I ran PBE calculations in the unnamed plane-wave code on 8 crystals of two elements, and the table below collects their cohesive energy and bulk modulus. The column for mean atomic mass is derived from each formula, not computed.

```json
[
  {"crystal": "BiTe", "structure": "Fm-3m", "cohesive energy (eV/atom)": 2.54, "bulk modulus (GPa)": 47, "mean atomic mass (u)": 168.3},
  {"crystal": "SnSe", "structure": "Cmcm", "cohesive energy (eV/atom)": 3.32, "bulk modulus (GPa)": 23, "mean atomic mass (u)": 98.8},
  {"crystal": "CoSb", "structure": "NiAs type", "cohesive energy (eV/atom)": 3.99, "bulk modulus (GPa)": 133, "mean atomic mass (u)": 90.3},
  {"crystal": "SnCl", "structure": "P6_3mc", "cohesive energy (eV/atom)": 2.85, "bulk modulus (GPa)": 20, "mean atomic mass (u)": 77.1},
  {"crystal": "Rb2S", "structure": "antifluorite", "cohesive energy (eV/atom)": 2.55, "bulk modulus (GPa)": 16, "mean atomic mass (u)": 67.7},
  {"crystal": "AlPd", "structure": "CsCl type", "cohesive energy (eV/atom)": 4.44, "bulk modulus (GPa)": 155, "mean atomic mass (u)": 66.7},
  {"crystal": "InN", "structure": "zinc blende", "cohesive energy (eV/atom)": 3.67, "bulk modulus (GPa)": 122, "mean atomic mass (u)": 64.4},
  {"crystal": "NiAl", "structure": "CsCl type", "cohesive energy (eV/atom)": 4.75, "bulk modulus (GPa)": 159, "mean atomic mass (u)": 42.8}
]
```

I see a tendency for a higher bulk modulus to go with a higher cohesive energy. It is not without exceptions. BiTe and SnCl do not fit the tendency. With 47 GPa against 20 GPa, BiTe has the higher bulk modulus, while its cohesive energy of 2.54 eV/atom is lower than the 2.85 eV/atom of SnCl. The highest bulk modulus in the table belongs to NiAl, at 159 GPa, and the lowest to Rb2S, at 16 GPa.